**Density, volume per atom and maximum zone-centre phonon frequency without LO shift for a set of crystals of space group Pmm2**

This entry covers 9 crystals of space group Pmm2. Their density, volume per atom and maximum zone-centre phonon frequency without LO shift were calculated with GFN1-xTB, using tblite. The column of mean atomic mass comes from the formula, not from the calculations.

| crystal | mean atomic mass (u) | density (g/cm³) | volume per atom (Å³) | max. phonon at Γ, no LO shift (cm⁻¹) |
|---|---|---|---|---|
| Ga5SbAs6 | 76.66 | 5.1 | 24.9 | 241 |
| Ga4As3P | 66.83 | 4.7 | 23.6 | 304 |
| Ga4SbAsP2 | 67.19 | 4.6 | 24.3 | 311 |
| In4As3P | 89.38 | 5.4 | 27.7 | 327 |
| GaIn5BiP5 | 83.97 | 5.0 | 27.8 | 343 |
| In3AsP2 | 80.22 | 4.9 | 27.0 | 345 |
| GaIn3As3N | 81.62 | 5.9 | 23.1 | 386 |
| Si3Sn4Pb | 95.79 | 5.4 | 29.6 | 401 |
| Al4As3P | 45.46 | 3.5 | 21.5 | 404 |

- In this table, the density tends to be higher where the mean atomic mass is higher.
- Compare In4As3P with GaIn3As3N. The mean atomic mass of In4As3P is higher, at 89.38 u versus 81.62 u. Its density, at 5.4 g/cm³ versus 5.9 g/cm³, is lower all the same.
- In4As3P is less dense than GaIn3As3N although its atoms are heavier. The reason is volume. Each atom of In4As3P occupies 27.7 Å³, each atom of GaIn3As3N 23.1 Å³. Since density is mass over volume per atom, the extra room outweighs the extra mass.
- The mean atomic mass hardly separates In3AsP2 (80.22 u) from GaIn3As3N (81.62 u). The density does, with 4.9 g/cm³ against 5.9 g/cm³.
- Along Al4As3P 3.5 g/cm³, Ga4As3P 4.7 g/cm³, In4As3P 5.4 g/cm³, only one element changes, each time to the next one down its group. The density grows with each step.